## Calculated surface energy and mean nearest-neighbour distance for films with (110) faces

This table covers 13 films with (110) faces. It shows surface energy and mean nearest-neighbour distance. Each value is a PET-OMAD-S result from UPET.

| crystal | crystal structure | film | surface energy (J/m²) | mean nearest-neighbour distance (Å) |
|---|---|---|---|---|
| CuAu(110) | P4/mmm | 10.3 Å | 1.4 | 2.646 |
| WMo(110) | P4/mmm | 9.0 Å | 3.2 | 2.644 |
| WGe2(110) | I4/mmm | 9.4 Å | 1.7 | 2.600 |
| GaCuTe2(110) | I-42d | 8.6 Å | 0.4 | 2.536 |
| CdS(110) | zinc blende | 4.2 Å | 0.4 | 2.446 |
| GaAs(110) | zinc blende | 6.1 Å | 0.7 | 2.444 |
| GaP(110) | zinc blende | 7.8 Å | 0.9 | 2.328 |
| ZrHf4C5(110) | C2/m | 12.3 Å | 3.7 | 2.201 |
| Zr2HfN3(110) | I4/mmm | 4.5 Å | 1.5 | 2.185 |
| HfTiCN(110) | P4/mmm | 8.8 Å | 1.7 | 2.137 |
| AlN(110) | zinc blende | 13.9 Å | 2.3 | 1.864 |
| MgSiN2(110) | I-42d | 8.2 Å | 2.2 | 1.795 |
| Sc2Si2O7(110) | C2/m | 10.1 Å | 0.9 | 1.711 |

Knowing the surface energy of a crystal here does not help predict its mean nearest-neighbour distance. Of the crystals listed, 3 contain gallium. On average their surface energy is 0.7 J/m², against 1.9 J/m² for the rest.